**Calculated formation energy, lattice parameter a and band gap of crystals of space group Fm-3m that contain oxygen**

We calculated the formation energy, lattice parameter a and band gap of 14 crystals of space group Fm-3m that contain oxygen with r2SCAN, using VASP 6.6.1, and collect the results in the table below. The column for the mean atomic mass contains values derived from the chemical formulae, not from the calculations.

```
crystal    mean atomic mass (u)  formation energy (eV/atom)  a (Å)  band gap (eV)
Sr2TiCrO6                    37                     -3.0859   7.74            0.0
ZrHfZn2O6                    50                     -2.1849   8.12            0.0
Ba2HfNbO6                    64                     -3.4285   8.26            0.0
La2TiCoO6                    48                     -3.1435   7.82            0.0
KLaTa2O6                     64                     -3.0508   8.05            0.0
Ca6Ge2SO                     43                     -1.4013   9.93            0.4
Na2NbVO6                     29                     -2.5736   7.66            0.9
Ba2TaFeO6                    61                     -2.9519   8.12            1.1
SrTi2SnO6                    40                     -2.9476   7.83            1.7
NbAlPb2O6                    63                     -2.4116   7.85            2.9
Ba2NbAlO6                    49                     -3.2836   7.97            3.5
La2ScAlO6                    45                     -3.7119   7.82            3.7
Ba2TaInO6                    67                     -3.0141   8.31            4.8
Ba2LaSbO6                    63                     -2.9225   8.66            4.9
```

Across the crystals listed, the band gap gives no reliable indication of the lattice parameter a. The mean band gap is 3.4 eV among the 3 crystals that contain aluminium and 1.3 eV among the remaining ones. Calculations of this kind do not show whether all of these crystals can be made, and some of them exist only on paper.